**Change in volume per atom, distance to the site's neighbours and density of states near the Fermi level of point defects in crystals that contain silicon**

We calculated change in volume per atom, distance to the site's neighbours and density of states near the Fermi level for 10 point defects in crystals that contain silicon. The method was r2SCAN, and the program was the unnamed code.

| crystal | crystal structure | defect | change in volume (%) | mean distance to neighbours (Å) | DOS within 0.4 eV of the Fermi level (states/eV per atom) |
|---|---|---|---|---|---|
| BaSi2 | CdI2 type | 16.7% Na | -1.6 | 3.25 | 0.269 |
| Si5Sn | P-3m1 | 10% P | -0.9 | 2.34 | 0.126 |
| W2Si3Ge | Cmmm | V-doped, cell of 24 atoms | -0.8 | 2.57 | 0.183 |
| Ti2SiGe | Pmmm | Ga-doped, cell of 32 atoms | 0.2 | 2.80 | 0.569 |
| VSi2 | P6_422 | Zn-doped, cell of 27 atoms | 0.8 | 2.58 | 0.420 |
| CoSi | CsCl type | 3.12% Zn | 0.8 | 2.47 | 0.514 |
| Sr3LaSi8 | R32 | As-doped, cell of 24 atoms | 1.3 | 2.56 | 0.318 |
| TaSiAs | P4/nmm | 12.5% Zr | 1.4 | 2.74 | 0.234 |
| NiSi | P2_13 | Pt-doped, cell of 32 atoms | 2.0 | 2.50 | 0.340 |
| TaW3Si8 | I4/mmm | Bi-doped, cell of 24 atoms | 4.1 | 2.76 | 0.195 |

The distance to the site's neighbours ranges from 2.34 Å for Si5Sn with 10% P to 3.25 Å for BaSi2 with 16.7% Na. Between the distance to the site's neighbours and the density of states near the Fermi level, this table shows no clear connection. Consider V-doped W2Si3Ge and Zn-doped VSi2. Their distance to the site's neighbours is almost equal, at 2.57 Å and 2.58 Å. Their density of states near the Fermi level is not, at 0.183 states/eV per atom and 0.420 states/eV per atom.